### Distance to the site's neighbours, change in volume per atom, density of states near the Fermi level and substitution energy in silicon-doped crystals that contain germanium, computed values

The table lists 6 silicon-doped crystals that contain germanium. For each one it gives the distance to the site's neighbours, change in volume per atom, density of states near the Fermi level and substitution energy. All values were calculated with PBEsol in the unnamed plane-wave code.

```
crystal   crystal structure                      defect  mean distance to neighbours (Å)  change in volume (%)  DOS within 0.4 eV of the Fermi level (states/eV per atom)  substitution energy (eV)
Fe2CoGe               F-43m  Si-doped, cell of 32 atoms                           2.4021                -0.650                                                       0.63                    -0.870
PdPtGe                   Pm  Si-doped, cell of 27 atoms                           2.5577                -0.495                                                       0.22                    -0.684
V3Ge                  Pm-3n  Si-doped, cell of 32 atoms                           2.5919                -0.429                                                       1.26                    -0.531
Zr5TaGe4               P4/m  Si-doped, cell of 30 atoms                           2.7418                -0.311                                                       0.62                    -0.181
GeSb2Te4               R-3m  Si-doped, cell of 28 atoms                           2.8906                -1.424                                                       0.41                     0.310
Zr5Ge3             P6_3/mcm  Si-doped, cell of 32 atoms                           2.9158                -0.230                                                       0.54                    -0.034
```

Compare the distance to the site's neighbours and substitution energy columns. Mostly, where the distance to the site's neighbours is larger, the substitution energy is higher too. Compare Si-doped Zr5Ge3 (distance to the site's neighbours 2.9158 Å, substitution energy -0.034 eV) with Si-doped GeSb2Te4 (distance to the site's neighbours 2.8906 Å, substitution energy 0.310 eV). Si-doped Zr5Ge3 has the larger distance to the site's neighbours, yet the lower substitution energy. The distance to the site's neighbours spans from 2.4021 Å for Si-doped Fe2CoGe to 2.9158 Å for Si-doped Zr5Ge3.

Defect energies here refer to the pure elements as the source and sink of atoms. The defects are neutral.